## Computed effective electron mass and effective hole mass for crystals that contain selenium

Using CP2K at the PBE level, I obtained the effective electron mass and effective hole mass of 7 crystals that contain selenium, as listed below. Before these calculations, I relaxed the crystal structures with PBE+D3(BJ). The column of mean atomic mass needs no calculation, since the formula determines it.

```
crystal      structure  electron mass (mₑ)  hole mass (mₑ)  mean atomic mass (u)
Y2TeSeO            R3m                 0.5            0.29                    80
Hf2SeS3           P3m1                 0.6            0.30                    89
Re3Te2Se2Br        P-1                 1.0            0.51                   131
GeSnSeS3          P3m1                 0.4            0.64                    61
Sn2SeS3           P3m1                 0.3            0.72                    69
WMoSe2S2          P3m1                 0.5            0.81                    84
W4Se7S            P3m1                 0.5            0.93                   110
```

The effective electron mass ranges from 0.3 mₑ for Sn2SeS3 up to 1.0 mₑ for Re3Te2Se2Br. In most cases, the crystal with the larger effective electron mass also has the higher mean atomic mass. I note an exception in Hf2SeS3 and W4Se7S: Hf2SeS3 has the larger effective electron mass (0.6 mₑ, against 0.5 mₑ for W4Se7S), while its mean atomic mass of 89 u is lower than the 110 u of W4Se7S.